Films that contain antimony compared by band gap and electron affinity

We calculated the band gap and electron affinity of 16 films that contain antimony with HSE06 in VASP, and the table summarizes the results. The crystal structures had been relaxed with PBEsol before these calculations.

```
crystal,crystal structure,film,band gap (eV),electron affinity (eV)
Na3Sb(0001),P6_3/mmc,14.2 Å,1.1,2.038
Na6BiSb(11-20),P-6m2,5.4 Å,0.8,2.308
Ca4Sb2Se(11-20),P-6m2,12.4 Å,1.4,2.465
SrCd2SbAs(11-20),–,"9 Å, As at the surface",1.1,2.968
CaAgSb(010),Pnma,4.6 Å,1.0,3.122
Bi2Sb2Te3S3(010),Cm,4.1 Å,2.1,3.328
AlIn2SbAs2(11-20),P3m1,4.3 Å,2.2,3.395
Al2SbP(11-20),R3m,4.1 Å,2.5,3.465
GaInSb2(11-20),P3m1,8.9 Å,1.5,3.629
In3SbP2(100),I-4m2,8.6 Å,1.4,3.692
GaSb(110),zinc blende,8.6 Å,1.2,3.742
Ga2InSb3(11-20),P3m1,8.8 Å,1.2,3.761
Ga3Sb2As(100),I-4m2,10.6 Å,1.1,3.787
Al5Sb3As2(11-20),–,"11 Å, As at the surface",1.9,3.802
Al5SbAs4(11-20),R3m,8.2 Å,1.5,4.051
B2SbAs(11-20),R3m,8.9 Å,1.0,4.301
```

For this set of crystals, the electron affinity does not follow the band gap in any obvious way. The mean band gap is 2.0 eV for the 4 crystals that contain aluminium and 1.2 eV for all others.